Table of lattice parameter a and density, calculated with PBE in VASP, covering 19 crystals with the zinc-blende structure. The mean atomic mass is not a calculated result but follows from the formula.

| crystal | a (Å) | mean atomic mass (u) | density (g/cm³) |
|---|---|---|---|
| LiTi | 5.486 | 27.4 | 2.2 |
| BeS | 4.877 | 20.5 | 2.4 |
| SrCl | 6.879 | 61.5 | 2.5 |
| NaZr | 6.562 | 57.1 | 2.7 |
| ZnCl | 6.168 | 50.4 | 2.9 |
| BaBr | 7.599 | 108.6 | 3.3 |
| BaC | 6.515 | 74.7 | 3.6 |
| SnSe | 6.780 | 98.8 | 4.2 |
| GaH | 4.688 | 35.4 | 4.6 |
| CdP | 5.921 | 71.7 | 4.6 |
| VGe | 5.615 | 61.8 | 4.6 |
| TiTe | 6.250 | 87.7 | 4.8 |
| LaH | 5.575 | 70.0 | 5.4 |
| ErCl | 6.289 | 101.4 | 5.4 |
| PbTe | 7.334 | 167.4 | 5.6 |
| GaN | 4.548 | 41.9 | 5.9 |
| SbC | 5.278 | 66.9 | 6.0 |
| CoC | 4.266 | 35.5 | 6.1 |
| CsRe | 6.475 | 159.6 | 7.8 |

Of all entries, BaBr shows the largest lattice parameter a (7.599 Å) and CoC the smallest (4.266 Å). There is a general tendency here for a higher mean atomic mass to go with a larger lattice parameter a. TiTe goes against this: its mean atomic mass is higher than that of SrCl (87.7 u against 61.5 u), yet its lattice parameter a of 6.250 Å is smaller than the 6.879 Å of SrCl.